The table below lists the mean nearest-neighbour distance and ionisation energy of 9 films with (100) faces. I calculate all values with PBE in VASP.

```
crystal,crystal structure,film,mean nearest-neighbour distance (Å),ionisation energy (eV)
WO3(100),P4/ncc,5.3 Å,1.778,8.37
GaIn2As2N(100),I-4m2,4.0 Å,2.277,4.58
Al2Ga3Sb2As3(100),I-4m2,8.4 Å,2.520,4.78
PrClO(100),P4/nmm,4.0 Å,2.465,4.36
Sc5InN6(100),C2/m,14.4 Å,2.181,3.47
La2SnS5(100),Pbam,11.9 Å,2.689,5.58
Al4GaAs5(100),Imm2,6.1 Å,2.467,5.29
Pb5Se2S3(100),Imm2,8.6 Å,2.784,4.66
Na2La2Sb2O(100),Imm2,4.7 Å,2.663,3.24
```

The ionisation energy ranges from 3.24 eV for Na2La2Sb2O(100) up to 8.37 eV for WO3(100). Here the ionisation energy and the mean nearest-neighbour distance seem unrelated, at least in any way the table makes clear. Compare La2SnS5(100) and Na2La2Sb2O(100). Their mean nearest-neighbour distance is nearly equal, 2.689 Å against 2.663 Å, yet the ionisation energy is 5.58 eV for the one and 3.24 eV for the other.